Computed formation energies for crystals of space group Pmmm

In the following table, 14 crystals of space group Pmmm are compared by their formation energies, as calculated with PBEsol in GPAW. No calculation is involved in the mean atomic mass, which is obtained from the formula of each crystal.

```
crystal        mean atomic mass (u)  formation energy (eV/atom)
MgZnO2                         30.4                     -2.0663
MnNi2Mo                        67.1                      0.0041
SnSiO4                         35.1                     -2.0208
AlRhIr                        107.4                      0.0502
Hf2GaPt                       155.4                     -0.6762
HfNb3O8                        48.8                     -2.7958
HfSn3Se8                       97.2                     -0.3771
Au3Pd3Ir4                     167.9                      0.3135
NbWMo2Ge8                      87.5                     -0.2432
SiGeO4                         27.5                     -2.2032
CdPbH3F3                       47.5                     -0.7328
TaNb2WO8                       56.5                     -2.4384
Ta3MoC4                        85.9                     -0.4802
TiTaCo2Rh2Ru2                  94.3                     -0.3433
```

Among these crystals, Au3Pd3Ir4 shows the highest formation energy (0.3135 eV/atom), while HfNb3O8 shows the lowest (-2.7958 eV/atom). As a rule, though with some exceptions, the mean atomic mass is higher for crystals whose formation energy is higher.

The tendency does not hold for MnNi2Mo and Hf2GaPt: MnNi2Mo has the higher formation energy of the two, 0.0041 eV/atom against -0.6762 eV/atom, but its mean atomic mass, 67.1 u, is lower than that of Hf2GaPt, 155.4 u. A mean formation energy of -2.3049 eV/atom is found for the 5 crystals that contain oxygen, against -0.2761 eV/atom for all others in the table.